**Table of bulk modulus and volume per atom for crystals that contain titanium**

Below are the bulk modulus and volume per atom of 9 crystals that contain titanium. All values were calculated with MACE-MPA-0+D3(BJ) using MACE 0.3.16.

| crystal | bulk modulus (GPa) | volume per atom (Å³) |
|---|---|---|
| ZrTiCl8 (P-1) | 14 | 27.14 |
| TiSnSeS3 (P3m1) | 34 | 21.62 |
| ZrHf2TiS8 (C2/m) | 46 | 21.06 |
| Ti4Ni4SiGe3 (P-43m) | 152 | 14.42 |
| TiSiO4 (Cmmm) | 262 | 9.10 |
| TiSiO4 (F-43m) | 106 | 20.72 |
| HfTiPb2O6 (Fm-3m) | 178 | 13.19 |
| BaCaTi2O6 (Fm-3m) | 186 | 12.23 |
| SrTiO3 (R3m) | 142 | 12.07 |

Of the crystals in the table, TiSiO4 (Cmmm) has the highest bulk modulus, at 262 GPa, and ZrTiCl8 the lowest, at 14 GPa. On the whole, the bulk modulus goes down as the volume per atom goes up, although some crystals may not fit the trend. Compare HfTiPb2O6 with SrTiO3. The volume per atom is larger for HfTiPb2O6 (13.19 Å³ against 12.07 Å³), but the bulk modulus of HfTiPb2O6 is higher (178 GPa against 142 GPa). Averaged over the 5 crystals that contain oxygen, the bulk modulus is 175 GPa. The other crystals average 62 GPa.